Table of calculated Fermi velocity, density, density of states near the Fermi level and volume per atom for crystals of space group C2/m

Calculations with PBE in VASP were carried out for 6 crystals of space group C2/m. The table gives the resulting Fermi velocity, density, density of states near the Fermi level and volume per atom. Volumes calculated with PBE tend to be slightly larger than measured ones, so the resulting densities are somewhat low.

| crystal | mean Fermi velocity (×10⁵ m/s) | density (g/cm³) | DOS within 0.2 eV of the Fermi level (states/eV per atom) | volume per atom (Å³) |
|---|---|---|---|---|
| GaAuS2 | 5.5 | 7.44 | 0.29 | 18.45 |
| Al3Ir | 5.8 | 7.65 | 0.31 | 14.82 |
| Cd2PdPt | 6.4 | 12.26 | 0.47 | 17.82 |
| AlRh | 5.1 | 7.72 | 0.50 | 13.97 |
| CoNi2Ru | 2.4 | 9.85 | 1.52 | 11.69 |
| Co3Ru | 2.4 | 9.94 | 1.67 | 11.61 |

The volume per atom ranges from 11.61 Å³ for Co3Ru to 18.45 Å³ for GaAuS2. A higher density of states near the Fermi level mostly goes together with a smaller volume per atom in this table. Not every pair follows the trend, however. Cd2PdPt has a higher density of states near the Fermi level than Al3Ir, with 0.47 states/eV per atom compared with 0.31 states/eV per atom, but its volume per atom of 17.82 Å³ is larger than the 14.82 Å³ of Al3Ir.